The band gap and ionisation energy in this table come from PBE calculations in VASP and cover 9 films with (11-20) faces.

```
crystal            crystal structure             film  band gap (eV)  ionisation energy (eV)
RbKGeF6(11-20)                  P3m1           11.7 Å            5.3                     7.8
Li2TaNbO6(11-20)                 R-3           10.4 Å            3.2                     6.8
MgZn3Se2S2(11-20)               P3m1            4.0 Å            2.9                     6.1
LaTiTaO6(11-20)                 P312            7.9 Å            2.7                     6.6
Zn3CdS4(11-20)                  P3m1            3.9 Å            2.7                     6.2
Si2GeSn(11-20)                   R3m  6.2 Å, H-capped            1.4                     4.8
Al5AsP4(11-20)                   R3m            7.9 Å            1.3                     5.7
Al3In2Sb5(11-20)                 R3m            4.5 Å            1.3                     5.0
K4ZnP2(11-20)                   R-3m           14.1 Å            0.5                     2.8
```

The largest band gap in the table belongs to RbKGeF6(11-20) (5.3 eV), the smallest to K4ZnP2(11-20) (0.5 eV). On the whole, ionisation energy rises with band gap in this table, with some exceptions. One exception is MgZn3Se2S2(11-20): its band gap is larger than that of LaTiTaO6(11-20) (2.9 eV against 2.7 eV), yet its ionisation energy is lower (6.1 eV against 6.6 eV).